The table covers 8 films that contain aluminium. Each row gives the maximum atomic spin moment, density of states near the Fermi level and work function as calculated with PBE in VASP.

```json
[
  {"crystal": "Al2Fe3Ru3(110)", "crystal structure": "–", "film": "8 Å, Ru at the surface", "max. spin moment of an atom (μB)": 2.3, "DOS within 0.2 eV of the Fermi level (states/eV per atom)": 1.1, "work function (eV)": 4.71},
  {"crystal": "Al2CoCuRu2(100)", "crystal structure": "Cmmm", "film": "8.2 Å", "max. spin moment of an atom (μB)": 1.4, "DOS within 0.2 eV of the Fermi level (states/eV per atom)": 1.1, "work function (eV)": 4.64},
  {"crystal": "AlFe(110)", "crystal structure": "–", "film": "8 Å, Al at the surface", "max. spin moment of an atom (μB)": 2.1, "DOS within 0.2 eV of the Fermi level (states/eV per atom)": 0.9, "work function (eV)": 4.58},
  {"crystal": "Mn2AlB2(100)", "crystal structure": "Cmmm", "film": "8.7 Å", "max. spin moment of an atom (μB)": 2.9, "DOS within 0.2 eV of the Fermi level (states/eV per atom)": 0.5, "work function (eV)": 4.51},
  {"crystal": "AlCo2Cu2(001)", "crystal structure": "I4/mmm", "film": "21.9 Å", "max. spin moment of an atom (μB)": 0.9, "DOS within 0.2 eV of the Fermi level (states/eV per atom)": 1.1, "work function (eV)": 4.46},
  {"crystal": "Al2Co3Ge(100)", "crystal structure": "–", "film": "8 Å, Ge at the surface", "max. spin moment of an atom (μB)": 1.2, "DOS within 0.2 eV of the Fermi level (states/eV per atom)": 0.9, "work function (eV)": 4.45},
  {"crystal": "AlCoCu(110)", "crystal structure": "half-Heusler", "film": "9.8 Å", "max. spin moment of an atom (μB)": 1.3, "DOS within 0.2 eV of the Fermi level (states/eV per atom)": 1.0, "work function (eV)": 4.21},
  {"crystal": "Ti2AlGa(110)", "crystal structure": "–", "film": "8 Å, Ga at the surface", "max. spin moment of an atom (μB)": 0.4, "DOS within 0.2 eV of the Fermi level (states/eV per atom)": 1.0, "work function (eV)": 3.94}
]
```

There is a tendency for the maximum atomic spin moment to be larger where the work function is larger. An exception to this is Al2CoCuRu2(100) compared with Mn2AlB2(100). Its work function is larger (4.64 eV against 4.51 eV), and still its maximum atomic spin moment (1.4 μB) is smaller than that of Mn2AlB2(100) (2.9 μB). Ti2AlGa(110) sits at the low end with a work function of 3.94 eV, and Al2Fe3Ru3(110) at the high end with 4.71 eV.